Computed Drude plasma energy, product of resistivity and mean free path and density across crystals of space group I4/mmm that contain ruthenium

The table lists Drude plasma energy, product of resistivity and mean free path and density for 21 crystals of space group I4/mmm that contain ruthenium, calculated with r2SCAN in the unnamed plane-wave code.

| crystal | Drude plasma energy (eV) | resistivity × mean free path (×10⁻¹⁶ Ω m²) | density (g/cm³) |
|---|---|---|---|
| BaRu2As2 | 2.98 | 26.97 | 7.6 |
| BaRu2P2 | 3.35 | 23.21 | 6.7 |
| LaRu2Ge2 | 4.01 | 17.44 | 8.6 |
| LaRu2Si2 | 4.17 | 17.11 | 7.4 |
| Al3Ru2 | 4.42 | 16.91 | 7.0 |
| LaRu2P2 | 4.36 | 13.86 | 7.5 |
| YRu2Si2 | 4.68 | 13.50 | 7.0 |
| ZrRu2Si2 | 5.15 | 13.34 | 7.5 |
| LuRu2Si2 | 4.70 | 13.18 | 8.9 |
| CuRuW2 | 5.34 | 9.97 | 15.5 |
| Nb2Ru | 5.60 | 9.22 | 9.6 |
| Ta2AgRu | 5.73 | 8.71 | 14.5 |
| Ta2Ru | 5.72 | 8.70 | 15.6 |
| NbRu2 | 5.94 | 8.66 | 10.8 |
| Ta2PtRu | 6.22 | 8.49 | 17.2 |
| Ta2CuRu | 5.74 | 8.43 | 14.4 |
| Nb2CuRu | 5.67 | 8.27 | 9.6 |
| Ta2AlRu | 5.71 | 7.56 | 12.7 |
| Cu2Ru | 6.55 | 6.46 | 10.3 |
| RuMo2 | 7.36 | 5.05 | 10.7 |
| Ru2Mo | 7.75 | 4.50 | 11.6 |

Of all entries, BaRu2As2 shows the lowest Drude plasma energy, 2.98 eV, and Ru2Mo the highest Drude plasma energy, 7.75 eV. Crystals with a higher Drude plasma energy tend to have a smaller product of resistivity and mean free path. Not every pair follows the rule. The Drude plasma energy of NbRu2 is higher than that of Ta2AlRu, 5.94 eV against 5.71 eV, yet its product of resistivity and mean free path, 8.66 ×10⁻¹⁶ Ω m², is larger than that of Ta2AlRu, 7.56 ×10⁻¹⁶ Ω m². Compare also Ta2AgRu with Nb2CuRu: the higher Drude plasma energy belongs to Ta2AgRu at 5.73 eV, against 5.67 eV for Nb2CuRu, yet Ta2AgRu has the larger product of resistivity and mean free path, 8.71 ×10⁻¹⁶ Ω m² against 8.27 ×10⁻¹⁶ Ω m².